### Computed electronic permittivity, elastic constant C11, elastic constant C13 and mean nearest-neighbour distance for crystals of space group I4/mmm

Calculations with PBEsol in VASP gave the electronic permittivity, elastic constant C11, elastic constant C13 and mean nearest-neighbour distance listed here for 8 crystals of space group I4/mmm.

| crystal | electronic relative permittivity | C11 (GPa) | C13 (GPa) | mean nearest-neighbour distance (Å) |
|---|---|---|---|---|
| SrC2 | 3.72 | 89.39 | 15.1 | 1.76 |
| Li2GeN2 | 4.35 | 63.74 | 36.5 | 1.84 |
| Li3Cl2F | 2.73 | 74.10 | 16.6 | 2.11 |
| La2ZnO4 | 5.25 | 250.20 | 109.7 | 2.13 |
| Ba2TiO4 | 5.27 | 213.02 | 68.7 | 2.20 |
| K2MgH4 | 3.28 | 52.30 | 11.5 | 2.22 |
| Zn3Br4F2 | 3.63 | 57.73 | 18.0 | 2.23 |
| Cs2RbI3 | 2.87 | 16.38 | 2.7 | 3.72 |

Of all entries, the elastic constant C13 was highest for La2ZnO4 (109.7 GPa) and lowest for Cs2RbI3 (2.7 GPa). A higher elastic constant C13 tended to go with a higher electronic permittivity. Li3Cl2F and K2MgH4 went against this. Li3Cl2F had the higher elastic constant C13, 16.6 GPa against 11.5 GPa, but its electronic permittivity, 2.73, was lower than the 3.28 of K2MgH4.